Results for crystals of three elements: calculated minimum direct gap, effective electron mass and effective hole mass

Calculations with PBE in Quantum ESPRESSO 7.5 provided the minimum direct gap, effective electron mass and effective hole mass of 10 crystals of three elements, which are presented in the following table. The calculations were performed on structures that had been relaxed with PBEsol beforehand. Unlike the other columns, the mean atomic mass is not a result of the calculations but is obtained from the formula of each crystal.

```json
[
  {"crystal": "Ti3SiO8", "structure": "P2/m", "minimum direct gap (eV)": 1.546, "electron mass (mₑ)": 0.98, "mean atomic mass (u)": 24.97, "hole mass (mₑ)": 2.045},
  {"crystal": "YNbO4", "structure": "Cmmm", "minimum direct gap (eV)": 2.527, "electron mass (mₑ)": 0.86, "mean atomic mass (u)": 40.97, "hole mass (mₑ)": 2.299},
  {"crystal": "TiCu4S4", "structure": "I-42m", "minimum direct gap (eV)": 1.728, "electron mass (mₑ)": 0.80, "mean atomic mass (u)": 47.81, "hole mass (mₑ)": 1.437},
  {"crystal": "MgRh2O4", "structure": "spinel", "minimum direct gap (eV)": 1.155, "electron mass (mₑ)": 0.60, "mean atomic mass (u)": 42.02, "hole mass (mₑ)": 2.801},
  {"crystal": "LiBiO3", "structure": "R3c", "minimum direct gap (eV)": 0.907, "electron mass (mₑ)": 0.49, "mean atomic mass (u)": 52.78, "hole mass (mₑ)": 2.007},
  {"crystal": "CaMg2As2", "structure": "P-3m1", "minimum direct gap (eV)": 1.661, "electron mass (mₑ)": 0.37, "mean atomic mass (u)": 47.71, "hole mass (mₑ)": 0.239},
  {"crystal": "Ge3Pb5O8", "structure": "Imm2", "minimum direct gap (eV)": 1.084, "electron mass (mₑ)": 0.35, "mean atomic mass (u)": 86.37, "hole mass (mₑ)": 2.029},
  {"crystal": "Mg4TeSe3", "structure": "P3m1", "minimum direct gap (eV)": 1.717, "electron mass (mₑ)": 0.20, "mean atomic mass (u)": 57.72, "hole mass (mₑ)": 0.512},
  {"crystal": "GeSn3O8", "structure": "C2/m", "minimum direct gap (eV)": 0.984, "electron mass (mₑ)": 0.19, "mean atomic mass (u)": 46.40, "hole mass (mₑ)": 1.479},
  {"crystal": "CaCd2As2", "structure": "P-3m1", "minimum direct gap (eV)": 0.356, "electron mass (mₑ)": 0.04, "mean atomic mass (u)": 82.95, "hole mass (mₑ)": 0.083}
]
```

With an effective hole mass of 2.801 mₑ, MgRh2O4 stands at the top of the set. CaCd2As2 stands at the bottom, with 0.083 mₑ. In the majority of cases, the crystals of larger effective electron mass are also those of larger effective hole mass. One departure from the trend concerns TiCu4S4 and Ge3Pb5O8. With 0.80 mₑ against 0.35 mₑ, TiCu4S4 has the larger effective electron mass, but its effective hole mass (1.437 mₑ) is smaller than that of Ge3Pb5O8 (2.029 mₑ). The mean effective hole mass is 2.110 mₑ for the 6 entries that contain oxygen and 0.568 mₑ for all other entries.